Here we have 8 crystals that contain niobium, and for each one the table lists the refractive index, static permittivity, Debye temperature and bulk modulus, which we calculated with PBEsol in VASP.

| crystal | long-wavelength refractive index | static relative permittivity | elastic Debye temperature (K) | bulk modulus (GPa) |
|---|---|---|---|---|
| Li3NbTe3Se (R3m) | 2.12 | 5.30 | 106 | 8 |
| NbAg3S4 (P-43m) | 2.30 | 5.60 | 206 | 30 |
| Li2NbBiO6 (R3) | 2.36 | 20.29 | 327 | 70 |
| Nb2PbO6 (P-31m) | 2.40 | 43.67 | 358 | 102 |
| KBaNbPbO6 (F-43m) | 2.39 | 36.68 | 478 | 145 |
| NbNO5 (P4/nmm) | 2.38 | 38.16 | 640 | 154 |
| NbRuBi (half-Heusler) | 5.00 | 41.09 | 269 | 168 |
| Nb4Co4SiGe3 (P-43m) | 4.75 | 33.48 | 497 | 201 |

- Now compare refractive index with bulk modulus: crystals with a higher refractive index mostly have a higher bulk modulus too.
- Not every crystal fits, though. Nb2PbO6 has a refractive index of 2.40 against 2.38 for NbNO5, but its bulk modulus, at 102 GPa, is lower than the 154 GPa of NbNO5.
- If you look at Li2NbBiO6 and NbNO5, the refractive index is close, 2.36 versus 2.38, but the bulk modulus is 70 GPa versus 154 GPa, which is a clear difference.